## Computed band gaps of selected crystals of space group P4/mmm

We calculated the band gaps of 9 crystals of space group P4/mmm with PBE, using Quantum ESPRESSO 7.5. The results are summarized in the table. These calculations start from structures that had already been relaxed with r2SCAN. The mean atomic mass in the table follows from the chemical formula alone.

```
crystal     mean atomic mass (u)  band gap (eV)
Ca2ScNbO6                  31.40           1.44
BaSr2Ti3O9                 40.01           1.88
Sr2ScNbO6                  40.91           0.84
ZrTiN2                     41.78           0.00
Ba2ScNbO6                  50.85           0.61
ZrTi2Pb3O9                 63.50           1.70
BaSr2Hf3O9                 66.14           3.78
AlIn                       70.90           0.00
ScTaPb2O6                  73.63           2.13
```

The mean atomic mass does not follow the band gap in any clear way across this set. On average, the band gap is 2.17 eV for the 3 crystals that contain strontium, and 0.98 eV for the rest. Consider Ca2ScNbO6 1.44 eV, Sr2ScNbO6 0.84 eV, Ba2ScNbO6 0.61 eV. Here a single element moves down its group, and each step gives a lower value of the band gap. Band gaps calculated with PBE are usually smaller than measured ones.